We report the maximum zone-centre phonon frequency without LO shift and elastic constant C12 of 9 crystals that contain nitrogen. The values were obtained from MACE-MPA-0 calculations in MACE. The mean atomic mass follows from the formula alone and does not come from the calculations.

| crystal | mean atomic mass (u) | max. phonon at Γ, no LO shift (cm⁻¹) | C12 (GPa) |
|---|---|---|---|
| HgSiBiN (P3m1) | 113 | 726.63 | 47 |
| AlGa4InN6 (P3m1) | 42 | 710.05 | 102 |
| Fe4Co4CN (P4/mmm) | 49 | 592.61 | 136 |
| TiMo3N4 (R-3m) | 49 | 519.75 | 229 |
| Hf5WN6 (P4/mmm) | 97 | 484.39 | 251 |
| NbN (NiAs type) | 53 | 613.18 | 186 |
| YSc2Ga2N5 (R-3m) | 39 | 587.17 | 130 |
| Y2Sc2GaN5 (R3m) | 41 | 592.81 | 115 |
| TiNbCN (P4/mmm) | 42 | 530.73 | 255 |

The elastic constant C12 is highest for TiNbCN and lowest for HgSiBiN. The elastic constant C12 mostly decreases as the maximum zone-centre phonon frequency without LO shift increases, so a higher maximum zone-centre phonon frequency without LO shift usually means a lower elastic constant C12.

The tendency does not hold for NbN and YSc2Ga2N5. Although NbN has a higher maximum zone-centre phonon frequency without LO shift, 613.18 cm⁻¹ compared with 587.17 cm⁻¹, its elastic constant C12 of 186 GPa is higher than the 130 GPa of YSc2Ga2N5. Averaged over the 3 crystals that contain gallium, the elastic constant C12 is 116 GPa, against 184 GPa for the rest.